**Calculated maximum gap near the Fermi level and distance to the site's neighbours for chlorine-doped crystals**

The table below lists maximum gap near the Fermi level and distance to the site's neighbours for 13 chlorine-doped crystals. All values were calculated with PBE+D3(BJ) in VASP 6.6.1.

| crystal | crystal structure | defect | max. gap near the Fermi level (eV) | mean distance to neighbours (Å) |
|---|---|---|---|---|
| BiSbTe2S | R3m | Cl-doped, cell of 35 atoms | 0.240 | 3.0817 |
| Sb2Te2S | R3m | Cl-doped, cell of 35 atoms | 0.296 | 2.9793 |
| Sn2SeS3 | P2/m | Cl-doped, cell of 24 atoms | 0.995 | 2.7624 |
| GaInSeS | Cm | Cl-doped, cell of 36 atoms | 0.735 | 2.7615 |
| In4TeSe2S | P3m1 | Cl-doped, cell of 32 atoms | 0.225 | 2.7499 |
| PtSnS4 | P2/m | Cl-doped, cell of 24 atoms | 0.533 | 2.7332 |
| Hf2SnS6 | P-3m1 | Cl-doped, cell of 36 atoms | 0.832 | 2.6525 |
| ZrHf2S6 | P-3m1 | Cl-doped, cell of 36 atoms | 0.683 | 2.6461 |
| PtSn2S6 | P-3m1 | Cl-doped, cell of 36 atoms | 0.698 | 2.5303 |
| W3Se2S4 | P3m1 | Cl-doped, cell of 36 atoms | 0.567 | 2.5264 |
| MoS2 | P6_3/mmc | Cl-doped, cell of 24 atoms | 0.512 | 2.5066 |
| WMoSe2S2 | R3m | Cl-doped, cell of 24 atoms | 0.604 | 2.5006 |
| WMoSe4 | P-6m2 | Cl-doped, −1.6% biaxial strain in the (0001) plane, cell of 24 atoms | 0.594 | 2.4864 |

The maximum gap near the Fermi level does not follow the distance to the site's neighbours in any clear way in this set.